### Crystals that contain oxygen and their transverse speed of sound, bulk modulus, longitudinal speed of sound and mean nearest-neighbour distance

Below you'll find 16 crystals that contain oxygen with their transverse speed of sound, bulk modulus, longitudinal speed of sound and mean nearest-neighbour distance. These are calculated values. The method was SevenNet-l3i5, run in SevenNet.

```
crystal	transverse speed of sound (km/s)	bulk modulus (GPa)	longitudinal speed of sound (km/s)	mean nearest-neighbour distance (Å)
Ga2CdO4 (Cc)	1.998	64.60	4.167	1.9149
CaLi2Mn3O8 (R-3m)	3.502	79.57	6.287	1.9315
La2HgSnO6 (R-3)	1.531	85.36	3.847	2.1880
MoPb3O8 (Immm)	2.070	87.86	4.095	2.0543
SrMnWO6 (P312)	2.663	91.25	5.071	2.0018
La2SiGeO7 (Cm)	2.656	107.05	5.652	1.8247
Lu2Sn2O7 (C2/m)	2.326	112.84	4.908	2.0090
LuYGe2O7 (C2)	2.899	125.46	5.804	1.8519
YIn2BiO6 (P-3m1)	2.669	130.92	5.355	2.1875
YScAl2O6 (P2_1/c)	3.938	134.10	7.356	1.8489
Mg4Cd3O7 (C2/m)	3.406	138.93	6.333	2.1381
NaNb4O5F (P4/mmm)	3.198	147.74	6.349	2.1840
NiO (R-3m)	3.521	159.01	6.378	2.1117
ScNbO4 (P2_1)	4.120	185.70	7.760	2.0320
HfGeSn2O8 (P2/m)	3.591	188.87	6.605	2.0156
InIrO4 (I4_1md)	2.540	190.50	5.590	1.9824
```

For mean nearest-neighbour distance, La2HgSnO6 is at the top with 2.1880 Å. La2SiGeO7 is at the bottom with 1.8247 Å. Bulk modulus and mean nearest-neighbour distance don't seem to be related here in any clear way.